### Calculated change in volume per atom and maximum gap near the Fermi level of chlorine-doped crystals

Each row of the table belongs to one of 10 chlorine-doped crystals and gives change in volume per atom and maximum gap near the Fermi level, calculated with PBE in the unnamed code.

<table>
<tr><th>crystal</th><th>crystal structure</th><th>defect</th><th>change in volume (%)</th><th>max. gap near the Fermi level (eV)</th></tr>
<tr><td>MgZnW2O8</td><td>P2</td><td>Cl-doped, cell of 24 atoms</td><td>5.98</td><td>2.54</td></tr>
<tr><td>Li2GeO3</td><td>Cmc2_1</td><td>Cl-doped, cell of 36 atoms</td><td>5.47</td><td>2.48</td></tr>
<tr><td>MgZn3O4</td><td>P3m1</td><td>Cl-doped, cell of 32 atoms</td><td>4.41</td><td>1.09</td></tr>
<tr><td>Ba2SrHf3O9</td><td>Cmmm</td><td>Cl-doped, cell of 30 atoms</td><td>3.68</td><td>3.42</td></tr>
<tr><td>Zn2SeS</td><td>P-4m2</td><td>Cl-doped, cell of 32 atoms</td><td>2.79</td><td>1.39</td></tr>
<tr><td>BaBe3O4</td><td>P-62c</td><td>Cl-doped, cell of 64 atoms</td><td>2.66</td><td>3.44</td></tr>
<tr><td>Zn3Cd3Se2S4</td><td>P3m1</td><td>Cl-doped, cell of 36 atoms</td><td>1.90</td><td>0.95</td></tr>
<tr><td>RbLuSO</td><td>R3m</td><td>Cl-doped, cell of 28 atoms</td><td>1.26</td><td>2.08</td></tr>
<tr><td>Mg4Te3S</td><td>P3m1</td><td>Cl-doped, cell of 32 atoms</td><td>-0.11</td><td>1.76</td></tr>
<tr><td>Cs2SnI6</td><td>Fm-3m</td><td>Cl-doped, cell of 36 atoms</td><td>-0.85</td><td>2.19</td></tr>
</table>

At the top of the range, Cl-doped MgZnW2O8 reaches a change in volume per atom of 5.98 %. At the bottom stands Cl-doped Cs2SnI6 with -0.85 %. No clear link between the change in volume per atom and the maximum gap near the Fermi level can be seen here. The 6 crystals that contain oxygen have a mean change in volume per atom of 3.91 %, the others one of 0.93 %.